Overview of the Young's modulus and lattice parameter c of crystals of space group P2_1/m that contain nitrogen

This table gives the Young's modulus and lattice parameter c of 9 crystals of space group P2_1/m that contain nitrogen. All values were calculated with PET-MAD-S 1.6 using UPET 0.3.1.

| crystal | Young's modulus (GPa) | c (Å) |
|---|---|---|
| Th2BrN2Cl | 102 | 8.1442 |
| Ge2SnN4 | 157 | 8.3428 |
| Zr2HfN3 | 325 | 7.9264 |
| SiSn2N4 | 129 | 8.4501 |
| Ba2ZnAsN | 65 | 9.2104 |
| SiGeSnN4 | 173 | 8.2360 |
| ZrHfTiN3 | 345 | 7.6998 |
| BaSrZn2N2F2 | 80 | 8.6889 |
| GeSn2N4 | 116 | 8.6424 |

In general, the Young's modulus is lower where the lattice parameter c is larger, though not in every case. The tendency does not hold for Ge2SnN4 and Th2BrN2Cl. The lattice parameter c of Ge2SnN4 is larger (8.3428 Å, against 8.1442 Å for Th2BrN2Cl). Its Young's modulus is higher (157 GPa, against 102 GPa). Of the crystals in the table, Ba2ZnAsN has the largest lattice parameter c (9.2104 Å) and ZrHfTiN3 the smallest (7.6998 Å).